**Calculated minimum direct gaps for crystals of space group P31m**

We calculated minimum direct gaps for 10 crystals of space group P31m. The method was PBE0@PBE, and the program was GPAW. The geometries used here were relaxed with PBE first. No calculation was needed for the mean atomic mass. The formula gives it.

```
crystal	minimum direct gap (eV)	mean atomic mass (u)
Na2SO	3.62	23.5
Al5GaN6	5.59	24.1
Al2GaB3P3N3	2.47	24.3
Al5GaP6	3.60	32.5
MgZn5O6	3.61	37.3
AlGa5N6	4.00	38.3
Al2In3BN6	2.48	41.1
Al5GaAs6	2.77	54.5
Al5GaSb6	1.94	77.9
Cd6TeSe2S3	2.02	88.0
```

For the minimum direct gap, Al5GaSb6 marks the low end of the table and Al5GaN6 the high end. Sorting by the mean atomic mass roughly sorts the crystals by the minimum direct gap in reverse. The tendency does not hold for AlGa5N6 and Al2GaB3P3N3. AlGa5N6 has a higher mean atomic mass (38.3 u vs. 24.3 u). Its minimum direct gap is nonetheless larger (4.00 eV vs. 2.47 eV). In the series Al5GaN6 5.59 eV, Al5GaP6 3.60 eV, Al5GaAs6 2.77 eV, Al5GaSb6 1.94 eV, one element moves down a group. The minimum direct gap falls at each step.